# Crystals of three elements: calculated volume per atom, bulk modulus and band gap

The volume per atom, bulk modulus and band gap shown here for 15 crystals of three elements were not measured but calculated, with PBEsol as implemented in ABINIT 10.8.3.

| crystal | volume per atom (Å³) | bulk modulus (GPa) | band gap (eV) |
|---|---|---|---|
| Cs2BrCl (R-3m) | 43.62 | 14 | 4.52 |
| LiNbCl6 (R-3) | 23.37 | 19 | 2.11 |
| ZnAl2Se4 (I-4) | 23.57 | 42 | 2.19 |
| Ga3InSb4 (P-4m2) | 30.08 | 49 | 0.00 |
| Al4SbAs3 (I-42m) | 24.34 | 67 | 1.03 |
| BaLiF3 (cubic perovskite) | 12.45 | 78 | 6.60 |
| CaPbF4 (R-3m) | 15.19 | 80 | 4.52 |
| MgAgF3 (cubic perovskite) | 12.02 | 88 | 1.89 |
| YPdBi (half-Heusler) | 24.29 | 88 | 0.00 |
| TiTaAl6 (Cmmm) | 15.62 | 126 | 0.00 |
| TaNbAl6 (Cmmm) | 15.61 | 137 | 0.00 |
| ScInN2 (P-4m2) | 14.82 | 141 | 1.26 |
| ScGaN2 (P4/mmm) | 10.43 | 210 | 0.00 |
| ScGaN2 (R-3m) | 10.30 | 219 | 1.37 |
| Sc2AlN3 (P-3m1) | 10.24 | 226 | 0.31 |

The bulk modulus was highest for Sc2AlN3, at 226 GPa, and lowest for Cs2BrCl, at 14 GPa. In most cases, a higher bulk modulus was accompanied by a smaller volume per atom. This did not hold for TiTaAl6 and BaLiF3. The bulk modulus of TiTaAl6, 126 GPa, exceeded that of BaLiF3, 78 GPa, but the volume per atom of TiTaAl6 was larger, at 15.62 Å³ against 12.45 Å³. Al4SbAs3 and LiNbCl6 also departed from the tendency: the bulk modulus of Al4SbAs3 was higher (67 GPa compared with 19 GPa), but its volume per atom (24.34 Å³) was larger than the volume per atom of LiNbCl6 (23.37 Å³). The 4 crystals that contain nitrogen had a mean bulk modulus of 199 GPa, against 72 GPa for the others.